## Films with (110) faces: band gap, ionisation energy and electron affinity

Below are band gap, ionisation energy and electron affinity of 14 films with (110) faces. None of the values is measured. They were computed in GPAW with PBE+D3(BJ). Before these calculations, each structure was relaxed with PBEsol.

```
crystal       crystal structure             film  band gap (eV)  ionisation energy (eV)  electron affinity (eV)
SiCO4(110)               C222_1            4.4 Å            6.6                    8.25                   1.654
SiO2(110)                rutile            8.9 Å            3.6                    7.70                   4.067
ZnS(110)            zinc blende            5.7 Å            2.4                    6.01                   3.583
BeSe(110)           zinc blende           10.9 Å            2.3                    5.93                   3.593
KF(110)               rock salt           11.3 Å            4.7                    5.60                   0.905
CsCl(110)             CsCl type           17.2 Å            4.5                    5.42                   0.925
NaI(110)              rock salt            6.8 Å            3.0                    5.40                   2.433
GaCuSe2(110)              I-42d            5.9 Å            0.6                    5.27                   4.656
InCuSe2(110)              I-42d           10.2 Å            0.6                    4.97                   4.401
AlN(110)              rock salt            5.7 Å            0.8                    4.60                   3.791
GaSb(110)           zinc blende           13.0 Å            0.4                    4.47                   4.031
Mg2Si(110)         antifluorite            8.9 Å            0.5                    3.78                   3.273
C(110)                  diamond  5.0 Å, H-capped            2.3                    3.51                   1.170
CsKS(110)          half-Heusler           13.7 Å            1.7                    3.22                   1.477
```

At the top of the ionisation energy range is SiCO4(110), with 8.25 eV. At the bottom is CsKS(110), with 3.22 eV. The ionisation energy and the band gap tend to rise together. Crystals with a higher ionisation energy mostly have a larger band gap. Not every pair fits. For GaCuSe2(110), the ionisation energy is 5.27 eV, higher than the 3.51 eV of C(110). Its band gap of 0.6 eV is smaller than the 2.3 eV of C(110).